Lattice parameter a and density across a set of crystals of space group Pmm2 that contain ruthenium

Using SIESTA with PBE, the lattice parameter a and density were calculated for 6 crystals of space group Pmm2 that contain ruthenium, and the results are collected in the table below. It should be said that the mean atomic mass is taken from the formula and not from the calculations.

| crystal | a (Å) | mean atomic mass (u) | density (g/cm³) |
|---|---|---|---|
| TiRuBi2O6 | 4.00 | 66.29 | 8.37 |
| NbCo2Ru | 3.73 | 77.96 | 9.95 |
| Nb3Co2NiRu6 | 3.83 | 88.47 | 10.51 |
| NiIrRu2 | 2.71 | 113.26 | 14.08 |
| IrRu3 | 2.73 | 123.86 | 14.74 |
| PtRuW2 | 2.79 | 165.96 | 18.05 |

In most cases, a crystal with a larger lattice parameter a has a lower mean atomic mass. An exception is PtRuW2: its lattice parameter a is larger than that of NiIrRu2 (2.79 Å against 2.71 Å), yet its mean atomic mass is higher (165.96 u against 113.26 u). TiRuBi2O6 has the largest lattice parameter a in the table (4.00 Å), while the smallest lattice parameter a belongs to NiIrRu2 (2.71 Å).